**Comparison of change in volume per atom, distance to the site's neighbours and substitution energy across point defects in crystals that contain platinum**

Below are the change in volume per atom, distance to the site's neighbours and substitution energy of 14 point defects in crystals that contain platinum. Every value was computed with r2SCAN using the unnamed plane-wave code.

```
crystal     crystal structure                      defect  change in volume (%)  mean distance to neighbours (Å)  substitution energy (eV)
Ag3Pt              Cu3Au type  Pd-doped, cell of 32 atoms                   0.0                           2.8643                    -0.253
BaPtSi3                  I4mm  Ca-doped, cell of 25 atoms                  -2.1                           3.3075                    -0.056
TiPt3                P6_3/mmc  Pd-doped, cell of 32 atoms                  -0.1                           2.7702                     0.189
Sc4GaPt3                 R-3m  Si-doped, cell of 32 atoms                  -0.3                           3.0261                     0.226
HgPt2Se3                P-3m1  Li-doped, cell of 36 atoms                  -0.2                           2.5628                     0.265
Ti2Pt2SiGe              P-4m2  Ir-doped, cell of 24 atoms                  -0.1                           2.5320                     0.626
Pt2WMo                   Pmm2  Cr-doped, cell of 32 atoms                  -0.7                           2.7513                     0.668
AlPt3                  P4/mbm  Ag-doped, cell of 32 atoms                   0.4                           2.8411                     0.684
AlCuPt2                P4/mmm  Au-doped, cell of 32 atoms                   1.6                           2.7650                     0.863
PtS                    P4_2/m  Sb-doped, cell of 32 atoms                   3.3                           2.6490                     1.448
Pt2Si                  I4/mmm  Zn-doped, cell of 24 atoms                   0.2                           2.6962                     1.569
CoNiPt2Si4                 Pm  Al-doped, cell of 32 atoms                   1.8                           2.5926                     1.944
PtIrMo6                  Pm-3  Ag-doped, cell of 32 atoms                   0.2                           2.7961                     2.101
Al2NiPt                I4/mmm  Ga-doped, cell of 32 atoms                   0.4                           2.7911                     2.570
```

In this set, Ca-doped BaPtSi3 has the smallest change in volume per atom, at -2.1 %, and Sb-doped PtS the largest change in volume per atom, at 3.3 %. Broadly speaking, crystals whose change in volume per atom is larger mostly have a higher substitution energy too. Comparing Pd-doped Ag3Pt and Cr-doped Pt2WMo shows an exception. The change in volume per atom is larger for Pd-doped Ag3Pt (0.0 %) than for Cr-doped Pt2WMo (-0.7 %). The substitution energy, however, is lower for Pd-doped Ag3Pt (-0.253 eV) than for Cr-doped Pt2WMo (0.668 eV). Au-doped AlCuPt2 and Ag-doped PtIrMo6 go against the tendency as well. With 1.6 %, Au-doped AlCuPt2 has the larger change in volume per atom (the figure for Ag-doped PtIrMo6 is 0.2 %), but at 0.863 eV its substitution energy is lower than that of Ag-doped PtIrMo6, 2.101 eV.

These are neutral defects. Their energies assume that atoms are exchanged with the pure elements.